Using the unnamed code with HSE06, the minimum direct gaps were calculated for 9 crystals that contain barium, and the table below gives the values. Structural relaxation had already been done with PBE, and the calculations use those structures. As for the mean atomic mass, it follows from the formula rather than from the calculations.

```
crystal     structure  mean atomic mass (u)  minimum direct gap (eV)
Ba3Zr2O7       I4/mmm                    59                     4.81
BaCaZr2O6      P4/mmm                    46                     4.80
Ba2HfTiO6        Pmm2                    60                     4.27
Ba2SiN2Cl2       C2/m                    57                     4.19
BaCaHfTiO6      F-43m                    50                     3.99
Ba2CaMoO6        I4/m                    51                     3.50
Ba3Sn2O7       I4/mmm                    63                     3.50
Ba2ZrTiO6        P4mm                    51                     3.45
Ba2NaReO6       Fm-3m                    58                     3.19
```

With 4.81 eV, Ba3Zr2O7 shows the largest minimum direct gap of the set, whereas Ba2NaReO6, at 3.19 eV, shows the smallest minimum direct gap. Judging from these values, minimum direct gap and mean atomic mass are not related in any evident manner. The 3 crystals that contain zirconium have a mean minimum direct gap of 4.35 eV, the others one of 3.77 eV. Calculations of this kind do not show whether all of these crystals can be made, and some of them exist only on paper.